Summary of outward shift of the neighbours and density of states near the Fermi level across point defects in crystals that contain silicon

I've put the outward shift of the neighbours and density of states near the Fermi level of 10 point defects in crystals that contain silicon into the table below. The figures come from r2SCAN calculations run in the unnamed plane-wave code.

\begin{tabular}{lrrrr}
\hline
crystal & crystal structure & defect & mean outward shift of neighbours (Å) & DOS within 0.4 eV of the Fermi level (states/eV per atom) \\
\hline
TaWSi4 & Cmmm & Ta vacancy, cell of 35 atoms & -0.08 & 0.267 \\
TiVSi2 & Pmmm & Ti vacancy, cell of 31 atoms & -0.08 & 0.629 \\
TiTaSi2 & P-6m2 & Ti vacancy, cell of 35 atoms & -0.07 & 0.540 \\
Al7Si & P4/mmm & Al vacancy (site 1 of 3), cell of 31 atoms & -0.05 & 0.385 \\
SiGe5Sn2 & R3m & Si-on-Ge antisite (site 2 of 5), cell of 32 atoms & -0.03 & 0.056 \\
W2MoSi5Ge & Cm & Si vacancy (next to 1 Mo, 5 Si and 4 W), cell of 26 atoms & 0.00 & 0.350 \\
SiGeSn2 & P3m1 & Ge-on-Si antisite (next to 1 Ge and 3 Sn), cell of 32 atoms & 0.03 & 0.106 \\
CoNiSi4 & R-3m & Ni-on-Si antisite (4-fold site), cell of 24 atoms & 0.06 & 0.353 \\
CoNiPtSi3 & R3m & Pt-on-Ni antisite, cell of 24 atoms & 0.11 & 0.452 \\
WSiC2 & R3m & Si vacancy, cell of 27 atoms & 0.31 & 0.343 \\
\hline
\end{tabular}

The Ti vacancy in TiVSi2 has the highest density of states near the Fermi level in the table, at 0.629 states/eV per atom, and the Si-on-Ge antisite in SiGe5Sn2 the lowest, at 0.056 states/eV per atom. The outward shift of the neighbours and the density of states near the Fermi level seem to vary quite independently of each other in these crystals. Split the table into the 3 crystals that contain germanium and the rest, and the mean density of states near the Fermi level is 0.171 states/eV per atom in the first group and 0.424 states/eV per atom in the second.